The table below lists the maximum atomic spin moment and defect formation energy of 10 point defects in crystals that contain zinc, all of which I calculated with PBEsol in the unnamed code.

```
crystal       crystal structure                                                                              defect  max. spin moment of an atom (μB)  defect formation energy (eV)
Mg3MnZn2O6                 P3m1                                           O vacancy (site 4 of 6), cell of 35 atoms                               3.8                           3.8
ZnFe2Ni3                   Pmmm                   Fe-on-Ni antisite (next to 4 Fe, 4 Ni and 4 Zn), cell of 36 atoms                               2.5                           0.5
Zn2SiO4                   I-42d                                                        Si vacancy, cell of 27 atoms                               0.7                          14.7
Sc2Zn2GaInO8                 Cm                                          Sc vacancy (site 1 of 2), cell of 27 atoms                               0.5                          12.0
ZnGa2O4                  spinel                                                        Ga vacancy, cell of 27 atoms                               0.4                           9.2
Mg2Zn3CdO6                   R3                                                        Zn vacancy, cell of 23 atoms                               0.3                           5.6
Zn4SiSnO8                   I-4                                                        Zn vacancy, cell of 27 atoms                               0.3                           6.2
Sc3Zn2InO8                   Cm                                          Sc vacancy (site 1 of 3), cell of 27 atoms                               0.2                          12.1
ZnCdSn2O6                    R3                                                        Cd vacancy, cell of 39 atoms                               0.2                           5.7
K4ZnP2                     R-3m  K vacancy (10-fold site), +1% biaxial strain in the (0001) plane, cell of 27 atoms                               0.1                           1.8
```

As far as this table shows, the defect formation energy does not follow the maximum atomic spin moment in any obvious way.

I treated the defects as neutral, and the defect energies are given for exchange of atoms with the pure elements.